### Crystals of space group R-3m and their calculated density of states near the Fermi level and degree of spin polarisation near the Fermi level

Table 1 gives calculated values of density of states near the Fermi level and degree of spin polarisation near the Fermi level for 7 crystals of space group R-3m. The calculations used PBEsol and were run in CP2K 2026.2. The atomic positions and cell shapes had been optimised with r2SCAN in advance.

\begin{tabular}{lrr}
\hline
crystal & DOS within 0.2 eV of the Fermi level (states/eV per atom) & degree of spin polarisation (\%) \\
\hline
CaCoF6 & 0.628 & 99.98 \\
HfVO4 & 0.504 & 100.00 \\
LiNiO2 & 0.586 & 100.00 \\
NaFeO2 & 0.264 & 14.49 \\
NaNiO2 & 0.595 & 99.99 \\
Mn4GeTe5 & 0.322 & 19.94 \\
TiAl3Co3W & 0.746 & 4.35 \\
\hline
\end{tabular}

TiAl3Co3W shows the highest density of states near the Fermi level in the table, with 0.746 states/eV per atom. NaFeO2 lies at the other end, with 0.264 states/eV per atom. The density of states near the Fermi level varies without a clear dependence on the degree of spin polarisation near the Fermi level.